## Log entry, crystals that contain potassium: formation energy, band gap on the k-point mesh and maximum atomic spin moment

This table holds the formation energy, band gap on the k-point mesh and maximum atomic spin moment for 15 crystals that contain potassium. None of it is measured: the numbers were computed with PBE+U, using VASP 6.6.1. A gap below 0.1 eV counts as zero. We list the mean atomic mass for reference only, since it comes from the formula and not from the calculations.

```
crystal               formation energy (eV/atom)  gap on the k-point mesh (eV)  max. spin moment of an atom (μB)  mean atomic mass (u)
KFeAgO2 (Cccm)                            −1.112                          0.16                              4.04                    47
K3ScCo2O6 (Pnnm)                          −2.016                          1.56                              2.86                    31
KMn8O13 (R-3)                             −1.953                          0.00                              4.04                    31
K3Nb3Co2O12 (P-62m)                       −2.381                          1.64                              2.85                    35
Cs2KNi2F9 (P6_3/mmc)                      −2.475                          2.46                              2.29                    42
K2MnSe2O7 (P-42_1m)                       −1.615                          1.86                              4.58                    34
K2NaCr8O17 (Cm)                           −2.027                          0.00                              2.82                    28
K3LuMn2O7 (P6_3/mmc)                      −2.211                          0.00                              3.13                    40
Rb2KMn3F9 (P6_3/mmc)                      −3.013                          3.94                              4.66                    36
KCoPdF5 (Imma)                            −2.262                          0.36                              2.77                    37
Rb2KMnF6 (I4/mmm)                         −2.991                          1.75                              3.81                    38
RbK2Ni3F9 (P6_3/mmc)                      −2.655                          5.75                              1.83                    34
K2Mn2Sb2O7 (P-3m1)                        −1.839                          0.00                              4.00                    42
K2V4MnO13 (I4mm)                          −2.221                          1.22                              2.77                    27
RbKNi2F6 (P4/mmm)                         −2.656                          5.69                              1.83                    36
```

Crystals with a higher formation energy tend to have a smaller band gap on the k-point mesh, though this is a tendency and not a strict rule. An exception to watch for is K2MnSe2O7. Its formation energy of −1.615 eV/atom is above the −2.211 eV/atom of K3LuMn2O7, and still its band gap on the k-point mesh (1.86 eV) is larger than that of K3LuMn2O7 (0.00 eV).